### Results for crystals of space group C2/m that contain oxygen: formation energy and maximum atomic spin moment

I ran PBEsol calculations in GPAW 26.7.0 for 7 crystals of space group C2/m that contain oxygen, and the table gives the resulting formation energy and maximum atomic spin moment.

| crystal | formation energy (eV/atom) | max. spin moment of an atom (μB) |
|---|---|---|
| AlInCu2Sn2O8 | -1.446 | 0.2 |
| HfRuPb2O6 | -1.783 | 1.3 |
| Sr2RuSnO6 | -2.047 | 1.4 |
| Sr2HfRuO6 | -2.642 | 1.4 |
| Sr2RuBiO6 | -1.875 | 1.9 |
| Mg2Mn3O8 | -2.051 | 2.7 |
| La2AlFeO6 | -2.876 | 3.9 |

Crystals with a higher formation energy mostly had a smaller maximum atomic spin moment. This did not hold for Sr2RuBiO6 compared with Sr2HfRuO6. With a higher formation energy of -1.875 eV/atom against -2.642 eV/atom, Sr2RuBiO6 still had a larger maximum atomic spin moment, 1.9 μB against 1.4 μB. Of all the crystals in the table, AlInCu2Sn2O8 came out with the highest formation energy, -1.446 eV/atom, while La2AlFeO6 came out with the lowest formation energy, -2.876 eV/atom.